### Table of crystals of space group I4/mmm that contain oxygen: density and formation energy

Calculated density and formation energy are given for 17 crystals of space group I4/mmm that contain oxygen. The calculations were done with PBEsol in VASP 6.6.1.

```
crystal	density (g/cm³)	formation energy (eV/atom)
YAgPt2O4	10.51	-1.16
Pb4Sb2O	9.36	-0.24
Nd2PdO4	8.20	-2.61
La4Pd3O10	7.67	-2.15
MnSn2O4	6.81	-1.32
SrLi2Ta2O7	6.75	-2.89
Ba4TiNbSn2O12	6.73	-2.71
Fe4CoO5	6.33	-0.84
Sr4Sc2TaNbO12	5.70	-3.22
Sr2Cu3Br2O4	4.94	-1.52
Sr4As2O	4.56	-1.65
Al2SeO2	4.47	-1.92
Sr2Mg3As2O2	4.30	-1.73
P2SO2	3.69	-0.41
Cs2Rb2Br2O	3.65	-1.48
Rb2K2Br2O	3.10	-1.54
Na2BeO2	2.25	-1.80
```

Of all entries, the formation energy of Pb4Sb2O is highest (-0.24 eV/atom). That of Sr4Sc2TaNbO12 is lowest (-3.22 eV/atom). The formation energy and the density are not related in any clear way here.